# Calculated lattice parameter a and formation energy across crystals of space group P6_3/m

We calculated the lattice parameter a and formation energy of 7 crystals of space group P6_3/m. The method was PET-OMat-S+D3(BJ), and the program was UPET. The results fill the table below. The mean atomic mass is simply worked out from the chemical formula, not from the calculations.

```
crystal,mean atomic mass (u),a (Å),formation energy (eV/atom)
Si3N4,20.04,7.62,-1.28
Ge3N4,39.13,8.08,-0.20
Sr3AlN3,47.41,7.54,-0.96
YCl3,48.81,7.33,-2.60
Sn3N4,58.88,8.88,0.16
Sr3InN3,59.96,7.77,-0.60
LaCl3,61.31,7.44,-2.76
```

In most cases, the crystal with the larger lattice parameter a also has the higher formation energy. The tendency does not hold for Si3N4 and Sr3AlN3. With 7.62 Å against 7.54 Å, Si3N4 has the larger lattice parameter a, but with -1.28 eV/atom against -0.96 eV/atom, its formation energy is lower. The lattice parameter a ranges from 7.33 Å for YCl3 up to 8.88 Å for Sn3N4.